Maximum shift of a host atom and defect formation energy for a set of nitrogen interstitials

Here you find 13 nitrogen interstitials. For each of them, the maximum shift of a host atom and defect formation energy were calculated with PBE in the unnamed code, and the table shows the results.

<table>
<tr><th>crystal</th><th>crystal structure</th><th>defect</th><th>max. shift of a host atom (Å)</th><th>defect formation energy (eV)</th></tr>
<tr><td>NaLiCr2O4</td><td>P-1</td><td>N interstitial, cell of 33 atoms</td><td>1.018</td><td>3.54</td></tr>
<tr><td>AlGaIn2N4</td><td>I-4</td><td>N interstitial, cell of 33 atoms</td><td>0.765</td><td>4.17</td></tr>
<tr><td>AlN</td><td>P6_3/mmc</td><td>N interstitial, cell of 49 atoms</td><td>0.682</td><td>7.38</td></tr>
<tr><td>BN</td><td>zinc blende</td><td>N interstitial, cell of 33 atoms</td><td>0.620</td><td>11.35</td></tr>
<tr><td>AlGaIn4N6</td><td>Cm</td><td>N interstitial, cell of 37 atoms</td><td>0.607</td><td>2.98</td></tr>
<tr><td>Si5GeN8</td><td>Pm</td><td>N interstitial, cell of 43 atoms</td><td>0.531</td><td>5.25</td></tr>
<tr><td>NbMo2CN2</td><td>P3m1</td><td>N interstitial, cell of 25 atoms</td><td>0.517</td><td>3.62</td></tr>
<tr><td>MnS</td><td>I-4m2</td><td>N interstitial, cell of 33 atoms</td><td>0.483</td><td>1.11</td></tr>
<tr><td>TaW</td><td>Cmmm</td><td>N interstitial, cell of 33 atoms</td><td>0.326</td><td>-0.92</td></tr>
<tr><td>RuAs2</td><td>Pnnm</td><td>N interstitial, cell of 25 atoms</td><td>0.269</td><td>3.12</td></tr>
<tr><td>Zr4CN3</td><td>Pmmm</td><td>N interstitial, cell of 33 atoms</td><td>0.209</td><td>2.65</td></tr>
<tr><td>Ag</td><td>fcc</td><td>N interstitial, cell of 28 atoms</td><td>0.126</td><td>3.44</td></tr>
<tr><td>Al</td><td>fcc</td><td>N interstitial, cell of 28 atoms</td><td>0.120</td><td>-0.77</td></tr>
</table>

As a tendency, a crystal with a higher defect formation energy also has a larger maximum shift of a host atom. Not every pair fits. Take the N interstitial in Ag (defect formation energy 3.44 eV, maximum shift of a host atom 0.126 Å) and the N interstitial in MnS (defect formation energy 1.11 eV, maximum shift of a host atom 0.483 Å): the N interstitial in Ag has the higher defect formation energy, yet its maximum shift of a host atom is smaller. The highest defect formation energy in the table belongs to the N interstitial in BN and the lowest defect formation energy to the N interstitial in TaW.